Maximum zone-centre phonon frequency without LO shift, volume per atom and band gap of crystals of three elements

The table below lists the maximum zone-centre phonon frequency without LO shift, volume per atom and band gap of 9 crystals of three elements, calculated with vdW-DF2 in SIESTA.

```
crystal  structure  max. phonon at Γ, no LO shift (cm⁻¹)  volume per atom (Å³)  band gap (eV)
B2PN         P-6m2                               1294.67                 13.95           0.76
Ti2GeO6         C2                                887.31                 17.16           3.34
ScAlO3         R3m                                632.03                 11.10           3.84
TaWN2         Pmm2                                557.61                 11.30           0.00
SrWS4       I4_1/a                                452.89                 28.23           1.10
Ca2NCl        R-3m                                422.55                 20.08           2.51
SrClF       P4/nmm                                305.48                 21.27           5.84
TiPbCl6         R3                                298.27                 27.94           1.87
K5NaS3       P-62m                                297.11                 33.31           1.11
```

The highest maximum zone-centre phonon frequency without LO shift here is that of B2PN, 1294.67 cm⁻¹, and the lowest is found for K5NaS3, 297.11 cm⁻¹. There is a general tendency for the maximum zone-centre phonon frequency without LO shift to fall as the volume per atom rises: a larger volume per atom mostly goes with a lower maximum zone-centre phonon frequency without LO shift. B2PN and ScAlO3 go against this tendency. The volume per atom is larger for B2PN (13.95 Å³) than for ScAlO3 (11.10 Å³), whereas the maximum zone-centre phonon frequency without LO shift of B2PN, 1294.67 cm⁻¹, is higher than that of ScAlO3, 632.03 cm⁻¹. Of the crystals in the table, 3 contain chlorine. Their mean maximum zone-centre phonon frequency without LO shift is 342.10 cm⁻¹, whereas that of the rest is 686.94 cm⁻¹.